### Elastic constant C44, formation energy and elastic constant C12 of crystals that contain hafnium

Calculations with SevenNet-l3i5 in SevenNet gave the elastic constant C44, formation energy and elastic constant C12 of the 9 crystals that contain hafnium listed here. The mean atomic mass was not a result of the calculations. It followed directly from the formula. Whether each of these crystals can actually be made was not shown by the calculations. Some of them exist only on paper.

```
crystal	C44 (GPa)	formation energy (eV/atom)	C12 (GPa)	mean atomic mass (u)
BaSr2Hf3O9 (P4/mmm)	80.89	-3.37	79.8	66.1
NaLaHf2O6 (P4/mmm)	59.88	-3.26	71.0	61.5
ZrHfPb2O6 (P4/mmm)	62.19	-2.46	133.0	78.0
Hf2CN (P4/mmm)	136.30	-1.46	186.9	95.7
Hf2TiC3 (P-3m1)	188.52	-0.94	128.4	73.5
HfTiSiC (R3m)	81.87	-0.83	106.9	66.6
Hf2NiRu (Heusler)	32.03	-0.60	155.2	129.2
HfCr2CN2 (I4/mmm)	107.49	-0.52	249.2	53.8
HfNbNi2 (P4/mmm)	28.02	-0.28	149.5	97.2
```

HfCr2CN2 had the highest elastic constant C12 in the table (249.2 GPa), and NaLaHf2O6 had the lowest elastic constant C12 (71.0 GPa). Crystals with a higher elastic constant C12 mostly had a higher formation energy as well. ZrHfPb2O6 was an exception when compared with HfTiSiC. Its elastic constant C12 was higher, 133.0 GPa against 106.9 GPa, and yet its formation energy was lower, -2.46 eV/atom against -0.83 eV/atom. Averaged over the 3 crystals that contain oxygen, the elastic constant C12 was 94.6 GPa. For the remaining crystals the mean was 162.7 GPa.